## Work function and surface energy computed for films with (11-20) faces

Listed below are 15 films with (11-20) faces together with their work function and surface energy. All values were obtained from PBE calculations performed in CP2K.

| crystal | crystal structure | film | work function (eV) | surface energy (J/m²) |
|---|---|---|---|---|
| WSiN2(11-20) | P3m1 | 7.2 Å | 4.696 | 1.87 |
| CoAgO2(11-20) | P6_3/mmc | 4.3 Å | 4.583 | 1.37 |
| TaNbAsP(11-20) | P3m1 | 6.7 Å | 4.453 | 2.15 |
| ZnPtSn2(11-20) | P-3m1 | 8.8 Å | 4.427 | 0.73 |
| WMo2(11-20) | P-3m1 | 11.2 Å | 4.381 | 2.97 |
| NaSn2As2(11-20) | R-3m | 8.1 Å | 4.351 | 0.57 |
| TaNbP2(11-20) | P-6m2 | 8.3 Å | 4.245 | 2.46 |
| Pb5TeS4(11-20) | R-3m | 6.5 Å | 4.212 | 0.50 |
| TiNbAlC(11-20) | P6_3mc | 4.6 Å | 3.719 | 2.52 |
| TiCuO2(11-20) | R-3m | 8.7 Å | 3.363 | 0.99 |
| ScNb(11-20) | WC type | 4.6 Å | 3.252 | 1.41 |
| NaCoO2(11-20) | R-3m | 7.3 Å | 3.209 | 1.59 |
| LuTe(11-20) | NiAs type | 10.0 Å | 3.188 | 0.70 |
| Ti2C(11-20) | R-3m | 4.6 Å | 2.994 | 2.90 |
| ZrTiN2(11-20) | R-3m | 7.8 Å | 2.903 | 2.53 |

Values of the work function lie between 2.903 eV, for ZrTiN2(11-20), and 4.696 eV, for WSiN2(11-20). No systematic connection between the work function and the surface energy is apparent in these data.